I have now computed band gap, bulk modulus and shear modulus for 13 crystals of space group P-43m with PBEsol, running GPAW, and the results are collected in the following table.

| crystal | band gap (eV) | bulk modulus (GPa) | shear modulus (GPa) |
|---|---|---|---|
| Si3PbC4 | 2.00 | 187.53 | 134 |
| ZrHf3Pt4Ge4 | 1.16 | 163.60 | 66 |
| Hf4Ni4GeSn3 | 0.44 | 144.86 | 86 |
| ZrTi3Ni4Sn4 | 0.47 | 138.36 | 76 |
| Zn3CdO4 | 0.23 | 134.20 | 31 |
| Zn3CdS4 | 1.72 | 74.47 | 29 |
| Ca4H7F | 0.88 | 50.63 | 34 |
| Mg3CdTe4 | 1.83 | 37.81 | 12 |
| Li4Mg4Bi3As | 0.53 | 37.27 | 26 |
| CaLi3GaTe4 | 0.61 | 33.08 | 13 |
| SrLi3GaTe4 | 0.81 | 31.86 | 10 |
| BaLi3GaTe4 | 1.26 | 30.69 | 2 |
| RbK3Na4Te4 | 2.02 | 16.05 | 5 |

Si3PbC4 comes out with the highest shear modulus in the table, 134 GPa, while the lowest shear modulus, 2 GPa, belongs to BaLi3GaTe4. Broadly, a crystal with a higher bulk modulus also has a higher shear modulus in these results. The trend fails for ZrHf3Pt4Ge4 and Hf4Ni4GeSn3. ZrHf3Pt4Ge4 leads in bulk modulus, 163.60 GPa to 144.86 GPa, and yet its shear modulus of 66 GPa is lower than the 86 GPa of Hf4Ni4GeSn3. Down the group, the shear modulus goes down at every step: CaLi3GaTe4 13 GPa, SrLi3GaTe4 10 GPa, BaLi3GaTe4 2 GPa. Averaged over the 5 crystals that contain tellurium, the shear modulus is 8 GPa. For the rest it is 60 GPa.